Data set: crystals with the antifluorite structure and their minimum optical phonon frequency and volume per atom

Below are 15 crystals with the antifluorite structure. Their minimum optical phonon frequency and volume per atom were computed at the PET-MAD-S 1.6 level with UPET 0.3.1.

```
crystal,min. optical phonon at Γ (cm⁻¹),volume per atom (Å³)
Li2O,465.2,8.0
Li2S,331.4,15.3
Li2Se,279.6,17.9
Li2Pb,252.9,23.8
Li2Te,247.9,22.8
Al2Au,212.9,18.3
Ti2Ni,204.6,16.3
Mg2Pd,181.4,20.7
Mg2Sb,180.1,26.8
Hf2Pd,149.9,21.8
Zn2Ge,135.3,17.8
Cd2Pt,125.5,21.7
Rb2S,80.1,38.9
Rb2Te,72.8,51.6
Ag2Pb,72.5,24.9
```

The largest volume per atom in the table belongs to Rb2Te, at 51.6 Å³. The smallest belongs to Li2O, at 8.0 Å³. The volume per atom and the minimum optical phonon frequency are roughly opposed here. A larger volume per atom generally comes with a lower minimum optical phonon frequency. An exception to the trend: Li2Pb has a larger volume per atom than Zn2Ge (23.8 Å³ against 17.8 Å³), but a higher minimum optical phonon frequency (252.9 cm⁻¹ against 135.3 cm⁻¹). Look at Li2O 8.0 Å³, Li2S 15.3 Å³, Li2Se 17.9 Å³, Li2Te 22.8 Å³. The crystals differ only in one element, which descends its group. The volume per atom increases throughout.